Here we collect 14 crystals that contain molybdenum and list their mean nearest-neighbour distance and formation energy. All values were calculated with rev-vdW-DF2, using VASP.

```
crystal      structure  mean nearest-neighbour distance (Å)  formation energy (eV/atom)
Zr2V3W4Mo         Cmm2                                2.619                       0.040
MoSnTe4          P-3m1                                2.873                       0.012
W3Mo              P2/m                                2.737                      -0.003
ReWMo2Te8         Pmm2                                2.716                      -0.097
Mo3SnTe6Se2         Cm                                2.672                      -0.162
Mo3Te2Se4        P-3m1                                2.598                      -0.326
ReMo3Se8          Imm2                                2.530                      -0.541
Mo4TeSe5S2        P3m1                                2.526                      -0.692
ZrMoTe3S          P3m1                                2.709                      -0.700
WMoTeS3           P3m1                                2.472                      -0.755
NbMo3Se3S5        P3m1                                2.470                      -0.928
Nb2ReMoS8         Pmm2                                2.432                      -0.982
CrMoN3F3            Cm                                1.773                      -1.039
MoSnO5          P2_1/m                                1.879                      -1.875
```

If we sort the table by mean nearest-neighbour distance, MoSnTe4 comes out on top with 2.873 Å and CrMoN3F3 at the bottom with 1.773 Å. You will see that formation energy and mean nearest-neighbour distance tend to rise together: where the formation energy is higher, the mean nearest-neighbour distance is mostly larger as well. A counterexample is Zr2V3W4Mo, which has a higher formation energy than ReWMo2Te8 (0.040 eV/atom against -0.097 eV/atom) and still a mean nearest-neighbour distance that is smaller (2.619 Å against 2.716 Å). Mo3Te2Se4 and ZrMoTe3S form another exception. Mo3Te2Se4 has the higher formation energy (-0.326 eV/atom against -0.700 eV/atom), yet its mean nearest-neighbour distance is smaller, with 2.598 Å compared with 2.709 Å for ZrMoTe3S.